Distance to the site's neighbours and substitution energy of bromine-doped crystals that contain sulfur from calculation

Using UPET, we computed the distance to the site's neighbours and substitution energy of 11 bromine-doped crystals that contain sulfur at the PET-MAD-S 1.6 level. The results are listed in the table.

\begin{tabular}{lrrrr}
\hline
crystal & crystal structure & defect & mean distance to neighbours (Å) & substitution energy (eV) \\
\hline
TiSn3Se2S6 & Cm & Br-doped, cell of 24 atoms & 2.84 & -0.92 \\
CuCSN & R3m & Br-doped, cell of 32 atoms & 1.79 & 1.77 \\
SnS & Pnma & Br-doped, cell of 32 atoms & 3.02 & 0.06 \\
Mo6SnS8 & R-3 & Br-doped, cell of 30 atoms & 2.58 & 0.22 \\
HgS & zinc blende & Br-doped, cell of 32 atoms & 2.99 & -0.70 \\
Zn6SeS5 & P3m1 & Br-doped, cell of 36 atoms & 2.66 & 1.01 \\
MoTeS & – & Br-doped, sheet, cell of 36 atoms & 2.69 & 0.74 \\
Mg2Hg2SeS3 & Fmm2 & Br-doped, cell of 32 atoms & 2.88 & -0.19 \\
ZnS & R3m & Br-doped, cell of 30 atoms & 2.65 & 1.11 \\
Li2Mg3As2S & P4/mmm & Br-doped, cell of 32 atoms & 2.81 & 0.73 \\
TiSn3Se4S4 & Cm & Br-doped, cell of 24 atoms & 2.86 & -0.73 \\
\hline
\end{tabular}

The distance to the site's neighbours and the substitution energy are inversely correlated: where the distance to the site's neighbours is larger, the substitution energy is usually lower. Comparing Br-doped SnS and Br-doped TiSn3Se2S6 shows a deviation from this behaviour, since Br-doped SnS combines a larger distance to the site's neighbours (3.02 Å against 2.84 Å) with a substitution energy that is higher (0.06 eV against −0.92 eV).

Although the distance to the site's neighbours is almost identical for Br-doped TiSn3Se2S6 (2.84 Å) and Br-doped Li2Mg3As2S (2.81 Å), the substitution energy differs markedly, at −0.92 eV and 0.73 eV, respectively. Among the crystals considered, Br-doped SnS has the largest distance to the site's neighbours (3.02 Å), whereas Br-doped CuCSN has the smallest distance to the site's neighbours (1.79 Å).

The defects were treated as neutral, and their energies are referenced to atoms exchanged with the pure elements.